# Calculated distance to the site's neighbours and change in volume per atom for point defects in crystals that contain phosphorus

For this exercise we calculated the distance to the site's neighbours and change in volume per atom of 9 point defects in crystals that contain phosphorus with PBE, using VASP 6.6.1, and collected the results in the table.

```
crystal    crystal structure                                            defect  mean distance to neighbours (Å)  change in volume (%)
GaIn2As2P               P3m1                        Mg-doped, cell of 24 atoms                            2.566                 -1.29
ZnPt5P                P4/mmm                         C-doped, cell of 28 atoms                            2.453                 -0.40
Al3GaB2P6                 Cm                        Ge-doped, cell of 36 atoms                            2.338                 -0.08
AlInSbP                   Cm                        Si-doped, cell of 24 atoms                            2.463                 -0.05
Al2Ga2P3N                 Pm                                           16.7% S                            2.424                  0.27
RbPb2PBr2              P-6m2                         S-doped, cell of 24 atoms                            3.084                  0.84
GaInSbP                 P3m1  25% Si, −2.4% biaxial strain in the (0001) plane                            2.506                  1.22
TaP                  WC type  25% Te, −1.2% biaxial strain in the (0001) plane                            2.671                  5.12
Cu2PHO5                 Pnnm                        Cl-doped, cell of 36 atoms                            2.083                 12.32
```

In this table the distance to the site's neighbours and the change in volume per atom show no clear relation to each other. Of the crystals in the table, S-doped RbPb2PBr2 has the largest distance to the site's neighbours, 3.084 Å, and Cl-doped Cu2PHO5 has the smallest, 2.083 Å.